## Calculated work function and surface energy of films with (001) faces

For 15 films with (001) faces I calculated the work function and surface energy with PBE, running the calculations in VASP. The table lists the results.

```
crystal          crystal structure    film  work function (eV)  surface energy (J/m²)
Ga2Co(001)                  P4/mmm  11.4 Å                 4.2                   1.12
PdTe2(001)                    Pa-3  13.4 Å                 4.6                   0.23
CoTe2(001)                    Pnnm   3.9 Å                 4.6                   0.46
PdSe2(001)                    Pa-3  12.4 Å                 4.9                   0.20
CoIrSi2(001)                  P2_1   4.6 Å                 4.7                   1.46
Co2Ir(001)                    C2/c   8.3 Å                 5.1                   2.19
LaBi(001)                rock salt   6.7 Å                 3.7                   0.45
SnSb(001)                rock salt   6.2 Å                 4.5                   0.14
W2MoSi4Ge2(001)                 C2  20.1 Å                 4.4                   1.42
NiH(001)                 rock salt   7.4 Å                 4.8                   1.23
W2MoSi6(001)                  C222  13.2 Å                 4.3                   1.99
TiAl4(001)                    Immm   7.0 Å                 4.6                   1.33
Ag(001)                        fcc   6.2 Å                 4.3                   0.83
YO(001)                  rock salt   9.6 Å                 3.2                   0.74
TiAl2(001)                I4_1/amd   6.1 Å                 4.2                   1.58
```

In this table Co2Ir(001) reaches the highest surface energy, 2.19 J/m², while SnSb(001) has the lowest surface energy, 0.14 J/m². Across this table, the work function shows no clear dependence on the surface energy. Averaged over the 3 crystals that contain silicon, the surface energy is 1.62 J/m². For the rest it is 0.88 J/m².